# Crystals of space group P4/mmm: computed density of states near the Fermi level, maximum atomic spin moment and degree of spin polarisation near the Fermi level

We look at 17 crystals of space group P4/mmm in this table. The density of states near the Fermi level, maximum atomic spin moment and degree of spin polarisation near the Fermi level were calculated with vdW-DF-C09, using SIESTA. We did not relax the structures with the same method. That step was done with PBEsol.

```
crystal    DOS within 0.2 eV of the Fermi level (states/eV per atom)  max. spin moment of an atom (μB)  degree of spin polarisation (%)
Co7Cu                                                            1.2                             1.648                               73
FeCo7                                                            1.2                             2.560                               58
MnCoNi6                                                          1.2                             3.200                               58
VRuBi2O6                                                         0.6                             0.901                               53
Fe2NiPd                                                          0.6                             2.774                               48
Co7W                                                             1.0                             1.769                               48
Nb2MnFe                                                          0.8                             0.988                               47
NiPt                                                             1.5                             0.697                               47
Ba2NbFeO6                                                        0.3                             3.288                               44
V2MnFe                                                           0.9                             0.631                               43
MnFeNi6                                                          0.8                             3.187                               29
MnNi6Pt                                                          1.6                             3.033                               29
Ti2MnFe                                                          0.7                             0.591                               28
MnNi6Pd                                                          1.5                             2.963                               27
MnFeMo2                                                          1.2                             1.862                               19
MnCo7                                                            1.6                             1.630                               13
Al2CoPt                                                          0.4                             0.681                                7
```

Of all crystals here, Co7Cu has the highest degree of spin polarisation near the Fermi level: 73 %. Al2CoPt has the lowest degree of spin polarisation near the Fermi level: 7 %. There is no clear link between the degree of spin polarisation near the Fermi level and the maximum atomic spin moment here.